For 9 crystals that contain cobalt, I calculated the net spin moment per atom and degree of spin polarisation near the Fermi level with rVV10 in VASP 6.6.1. The results are in the table below. All structures had first been relaxed with PBEsol, and the calculations were made on those. I should add that the mean atomic mass comes from the formula, not from the calculations.

| crystal | net moment per atom (μB) | degree of spin polarisation (%) | mean atomic mass (u) |
|---|---|---|---|
| Al4CoNi2Ru (Pmmm) | 0.0 | 9 | 48 |
| CoAu2Pd3Sn2 (Pmm2) | 0.2 | 32 | 126 |
| AlCo2Cu2 (Imm2) | 0.5 | 38 | 54 |
| Co4Pt5 (I4/mmm) | 1.0 | 39 | 135 |
| TiCo (P-3m1) | 0.7 | 42 | 53 |
| CoGe (P-3m1) | 0.7 | 46 | 66 |
| AlCo (P-3m1) | 0.7 | 47 | 43 |
| CoNi2 (P-3m1) | 1.0 | 73 | 59 |
| LaCo5 (P6/mmm) | 1.1 | 78 | 72 |

The degree of spin polarisation near the Fermi level and the net spin moment per atom tend to rise together: crystals with a higher degree of spin polarisation near the Fermi level mostly show a larger net spin moment per atom. An exception can be seen in AlCo, whose degree of spin polarisation near the Fermi level (47 %) is higher than that of Co4Pt5 (39 %), while its net spin moment per atom (0.7 μB) is smaller than that of Co4Pt5 (1.0 μB). The 3 crystals that contain aluminium have a mean net spin moment per atom of 0.4 μB, the others one of 0.8 μB. The net spin moment per atom ranges from 0.0 μB for Al4CoNi2Ru to 1.1 μB for LaCo5.